Table of degree of spin polarisation near the Fermi level, density of states near the Fermi level and maximum atomic spin moment for crystals that contain erbium

For 11 crystals that contain erbium I calculated the degree of spin polarisation near the Fermi level, density of states near the Fermi level and maximum atomic spin moment with r2SCAN, using VASP 6.6.1. The results are in the table below. I used structures that had already been relaxed with PBEsol. The mean atomic mass is not a calculated result. It follows from the formula.

| crystal | structure | degree of spin polarisation (%) | DOS within 0.2 eV of the Fermi level (states/eV per atom) | max. spin moment of an atom (μB) | mean atomic mass (u) |
|---|---|---|---|---|---|
| ErScC4 | Pmmm | 44 | 0.428 | 2.708 | 43.4 |
| ErHfC4 | Pmmm | 56 | 0.442 | 2.703 | 65.6 |
| ErZrC4 | Pmmm | 56 | 0.445 | 2.709 | 51.1 |
| ErTiC4 | Pmmm | 45 | 0.496 | 2.667 | 43.9 |
| ErNbO4 | I-4m2 | 100 | 0.879 | 2.903 | 54.0 |
| ErAl2Ge2 | P-3m1 | 82 | 0.965 | 2.475 | 73.3 |
| ErScGaAu | F-43m | 60 | 1.127 | 2.807 | 119.7 |
| LiErAg2 | P4/mmm | 63 | 1.362 | 2.735 | 97.5 |
| ErMn2AlAs | I4mm | 66 | 1.373 | 2.698 | 75.8 |
| ErNi4Au | F-43m | 82 | 1.560 | 2.766 | 99.8 |
| ErNiSb | half-Heusler | 99 | 2.064 | 2.884 | 115.9 |

The highest density of states near the Fermi level in the table belongs to ErNiSb (2.064 states/eV per atom), the lowest to ErScC4 (0.428 states/eV per atom). On the whole, mean atomic mass rises with density of states near the Fermi level in this table, with some exceptions. One case against the trend: for ErTiC4 the density of states near the Fermi level is 0.496 states/eV per atom and the mean atomic mass is 43.9 u, for ErHfC4 the density of states near the Fermi level is 0.442 states/eV per atom and the mean atomic mass is 65.6 u. The higher density of states near the Fermi level here comes with the lower mean atomic mass. In the series ErTiC4 0.496 states/eV per atom, ErZrC4 0.445 states/eV per atom, ErHfC4 0.442 states/eV per atom, only one element changes, moving down its group, and the density of states near the Fermi level goes down every time. The 4 crystals that contain carbon have a mean density of states near the Fermi level of 0.453 states/eV per atom. The others average 1.333 states/eV per atom.